# Point defects in crystals that contain yttrium and their calculated gap between filled and empty levels and maximum atomic spin moment

Calculations with r2SCAN+rVV10 in the unnamed code supply the gap between filled and empty levels and maximum atomic spin moment of 8 point defects in crystals that contain yttrium, and these values make up the table below. The geometries were not optimized anew: they had been relaxed beforehand with r2SCAN.

| crystal | crystal structure | defect | gap between filled and empty levels (eV) | max. spin moment of an atom (μB) |
|---|---|---|---|---|
| YScTa2O8 | P2 | Hf-doped, cell of 48 atoms | 0.000 | 0.077 |
| YSc3AlN5 | Cm | N interstitial, cell of 51 atoms | 0.212 | 0.143 |
| Y2Si2O7 | P2_1/m | Ga-doped, cell of 44 atoms | 0.000 | 0.144 |
| LaYNb2O8 | C2 | 10% Zr | 0.026 | 0.238 |
| YScSiO5 | C2 | Y interstitial, cell of 33 atoms | 0.307 | 0.377 |
| Y2TaNbO8 | C2 | P-doped, cell of 24 atoms | 0.929 | 0.389 |
| YN | P6_3/mmc | C-doped, cell of 48 atoms | 0.515 | 0.541 |
| YAlGa4N6 | Cm | Ga vacancy (site 2 of 2), cell of 35 atoms | 0.805 | 0.574 |

A general tendency may be observed here: the larger the maximum atomic spin moment, the larger, as a rule, the gap between filled and empty levels. One exception is Ga-doped Y2Si2O7. Its maximum atomic spin moment of 0.144 μB exceeds the 0.143 μB of the N interstitial in YSc3AlN5, while its gap between filled and empty levels, at 0.000 eV, is smaller than that of the N interstitial in YSc3AlN5, at 0.212 eV. Of the crystals in the table, the Ga vacancy in YAlGa4N6 has the largest maximum atomic spin moment, at 0.574 μB, and Hf-doped YScTa2O8 the smallest, at 0.077 μB.